The table lists elastic constant C33, volume per atom, elastic constant C13 and elastic constant C11 for 10 crystals that contain thallium. All values were calculated at the PET-OMat-S level with UPET 0.3.1.

```
crystal   structure  C33 (GPa)  volume per atom (Å³)  C13 (GPa)  C11 (GPa)
LuTlTe2        R-3m      50.23                  34.3       21.4      56.35
VTlSnC         P3m1     118.59                  21.1       49.6      47.49
Tl5AgSe3      P-62m      18.65                  32.7        5.6      26.18
VTlO3           R-3      28.61                  25.0        6.2      19.73
LuTlSe2        R-3m      72.89                  28.5       26.2      74.46
YTlSe2         R-3m      70.18                  29.5       25.6      71.24
Ga2TlAs3      I-4m2      78.54                  26.4       41.2      94.69
ZnTlPt2      P4/mmm     139.33                  17.2      106.9     160.65
MgTl2C2       P-3m1      64.93                  17.3       27.4     105.70
Mn3Zn2Tl     P4/mmm      85.58                  15.8       56.2      72.46
```

The highest elastic constant C13 in the table is that of ZnTlPt2 (106.9 GPa), the lowest that of Tl5AgSe3 (5.6 GPa). Crystals with a higher elastic constant C33 tend to have a higher elastic constant C13. VTlSnC and Mn3Zn2Tl do not follow this tendency. The elastic constant C33 of VTlSnC is higher (118.59 GPa vs. 85.58 GPa), yet its elastic constant C13 is lower than that of Mn3Zn2Tl (49.6 GPa vs. 56.2 GPa).